**Results for crystals that contain magnesium: formation energy and minimum direct gap**

The values of formation energy and minimum direct gap shown here for 13 crystals that contain magnesium were obtained from calculations with PBEsol, run in VASP.

\begin{tabular}{lrrr}
\hline
crystal & structure & formation energy (eV/atom) & minimum direct gap (eV) \\
\hline
MgZn2Hg2Te5 & I-4m2 & -0.3625 & 0.3 \\
MgCd5SeS5 & P3m1 & -0.7368 & 0.9 \\
NaMgSb & P4/nmm & -0.5064 & 1.1 \\
Mg3HgS4 & P3m1 & -1.1022 & 1.2 \\
MgZn2O3 & P6\_3mc & -1.8978 & 1.3 \\
MgZn2SnO4 & Pm & -1.6454 & 1.6 \\
La2MgTiO6 & P4/mmm & -3.2891 & 1.8 \\
Mg4CdSe5 & I-4m2 & -1.0824 & 1.9 \\
MgZn2O3 & Immm & -1.8671 & 2.3 \\
Mg4Si2GeSnO12 & P1 & -2.4844 & 2.9 \\
MgTiO3 & C2/c & -2.9913 & 3.5 \\
Mg4Si3GeN8 & P1 & -1.1671 & 4.0 \\
CaMgF4 & P4/mmm & -3.6559 & 6.3 \\
\hline
\end{tabular}

In formation energy, the table spans from CaMgF4, at −3.6559 eV/atom, up to MgZn2Hg2Te5, at −0.3625 eV/atom. Crystals with a larger minimum direct gap tend to have a lower formation energy, though not in every case. The tendency does not hold for Mg4Si3GeN8 and La2MgTiO6. Although the minimum direct gap of Mg4Si3GeN8 is larger (4.0 eV compared with 1.8 eV), its formation energy of −1.1671 eV/atom is higher than the −3.2891 eV/atom of La2MgTiO6.